# Minimum direct gap and mean nearest-neighbour distance in a set of crystals of three elements

For 10 crystals of three elements, the minimum direct gap and mean nearest-neighbour distance were calculated with r2SCAN using VASP. The results are collected in the following table. The mean atomic mass is obtained from the formula of each compound and is therefore not an outcome of the calculations.

| crystal | structure | mean atomic mass (u) | minimum direct gap (eV) | mean nearest-neighbour distance (Å) |
|---|---|---|---|---|
| ZnIn2Te4 | I-4 | 115.1 | 1.34 | 2.712 |
| Ge5Te4S | Cm | 90.6 | 0.81 | 2.703 |
| La2SeO2 | P-3m1 | 77.8 | 2.91 | 2.549 |
| SnSeS | R3m | 76.6 | 1.01 | 2.628 |
| LaNbS4 | C2/c | 60.0 | 0.85 | 2.457 |
| MgCd2S3 | P6_3mc | 57.6 | 2.13 | 2.497 |
| In5BN6 | P31m | 55.7 | 0.43 | 1.914 |
| RbIO3 | R3m | 52.1 | 3.18 | 2.070 |
| K2ZrO3 | Pnma | 36.2 | 4.37 | 2.219 |
| ZrSiO4 | P2_1 | 30.6 | 2.92 | 1.784 |

The mean nearest-neighbour distance ranges from 1.784 Å for ZrSiO4 to 2.712 Å for ZnIn2Te4. Crystals with a higher mean atomic mass tend to have a larger mean nearest-neighbour distance as well, although the relation is not strict. A counterexample is provided by In5BN6 and K2ZrO3. The former has the higher mean atomic mass, 55.7 u as opposed to 36.2 u, but the smaller mean nearest-neighbour distance, 1.914 Å as opposed to 2.219 Å.